### A look at the minimum direct gap and effective electron mass of sheets that contain germanium

What follows is a table of minimum direct gap and effective electron mass for 8 sheets that contain germanium, all of it calculated with PBE+D3(BJ) in GPAW.

| crystal | form | minimum direct gap (eV) | electron mass (mₑ) |
|---|---|---|---|
| GeS2 | 4 layers | 1.37 | 0.23 |
| GeSn2Se4S2 | single layer | 0.38 | 0.34 |
| GeAsSe | 2 layers | 1.73 | 0.48 |
| Ge2CO2 | single layer | 1.67 | 0.33 |
| GeSn3Se4S4 | 2 layers | 0.43 | 0.36 |
| ZrGeTe4 | 2 layers | 0.52 | 0.35 |
| GePbAs2 | single layer | 0.69 | 0.19 |
| GeP | 3 layers | 0.80 | 0.37 |

GeAsSe has the largest minimum direct gap here (1.73 eV), while GeSn2Se4S2 sits at the other end with 0.38 eV. There is no obvious pattern connecting the minimum direct gap with the effective electron mass in this set.